We worked through 15 crystals that contain copper in UPET 0.3.1, computing the volume per atom, bulk modulus, elastic constant C44 and Young's modulus of each with PET-MAD-S 1.6, and the results went into the table below.

```
crystal     structure  volume per atom (Å³)  bulk modulus (GPa)  C44 (GPa)  Young's modulus (GPa)
NaCuBr2        P4/mmm                22.099                35.9      12.05                     37
Li2AlCuAs2        R3m                17.620                41.6      15.68                     72
TlCuTe2         I-42d                31.360                45.4      26.84                     48
BaCu2AsP         I4mm                19.978                64.7      34.32                     77
CuSn        NiAs type                18.760                76.1       8.83                     18
CuAuSn2           R-3                20.878                82.2      28.42                     66
MgCu7Se2S6       P3m1                18.523                82.7      14.43                     53
ScCu        CsCl type                17.053                82.7      43.03                    105
MgCu4S5           I-4                18.193                83.2      23.72                     47
Cu6TeSeS4        P3m1                18.766                83.7      16.37                     50
ScCu2          I4/mmm                14.919               100.0      50.39                    110
YVCu2Si4         P4mm                15.058               116.6     100.21                    177
YNbCu2Si4        P4mm                15.757               118.9     103.65                    193
V3ZnCu3Pd        P4mm                12.879               150.9      94.09                    156
Hf3CuN4         Pm-3m                11.138               272.8     127.97                    386
```

There was a rough trend: a higher elastic constant C44 tended to come with a higher Young's modulus. Take TlCuTe2 and Li2AlCuAs2. TlCuTe2 had a higher elastic constant C44 (26.84 GPa vs. 15.68 GPa) but a lower Young's modulus (48 GPa vs. 72 GPa), which went against the trend. Of all the crystals, Hf3CuN4 had the highest elastic constant C44, 127.97 GPa, and CuSn had the lowest elastic constant C44, 8.83 GPa. Among the 3 crystals that contain sulfur, the average elastic constant C44 was 18.17 GPa, against 53.79 GPa among all the others.